Comparison of sheets that contain selenium by band gap and energy above the bulk

The table lists the band gap and energy above the bulk of 11 sheets that contain selenium, calculated with r2SCAN+D3(BJ) in the unnamed code.

```json
[
  {"crystal": "ScSbTe2Se", "form": "3 layers", "band gap (eV)": 0.00, "energy above the bulk (J/m²)": 0.4},
  {"crystal": "Zr2Te3Se", "form": "2 layers", "band gap (eV)": 0.00, "energy above the bulk (J/m²)": 0.4},
  {"crystal": "ReMoSeS3", "form": "single layer", "band gap (eV)": 0.00, "energy above the bulk (J/m²)": 0.5},
  {"crystal": "V2Se", "form": "2 layers", "band gap (eV)": 0.00, "energy above the bulk (J/m²)": 0.8},
  {"crystal": "TiSe2", "form": "2 layers", "band gap (eV)": 0.00, "energy above the bulk (J/m²)": 0.4},
  {"crystal": "Hf2TiSe4S2", "form": "2 layers", "band gap (eV)": 0.42, "energy above the bulk (J/m²)": 0.4},
  {"crystal": "In2TeSe", "form": "2 layers", "band gap (eV)": 1.19, "energy above the bulk (J/m²)": 0.3},
  {"crystal": "Ga3In3Te4Se2", "form": "2 layers", "band gap (eV)": 1.32, "energy above the bulk (J/m²)": 0.2},
  {"crystal": "GaIn5Se6", "form": "2 layers", "band gap (eV)": 1.51, "energy above the bulk (J/m²)": 0.3},
  {"crystal": "AgBiP2Se6", "form": "4 layers", "band gap (eV)": 1.71, "energy above the bulk (J/m²)": 0.3},
  {"crystal": "MgPSe3", "form": "2 layers", "band gap (eV)": 2.47, "energy above the bulk (J/m²)": 0.3}
]
```

Ordered by band gap, the crystals fall roughly into the reverse order of energy above the bulk. MgPSe3 is an exception: its band gap is larger than that of Ga3In3Te4Se2 (2.47 eV against 1.32 eV), yet its energy above the bulk is higher (0.3 J/m² against 0.2 J/m²). The 3 crystals that contain indium have a mean band gap of 1.34 eV, the others one of 0.58 eV.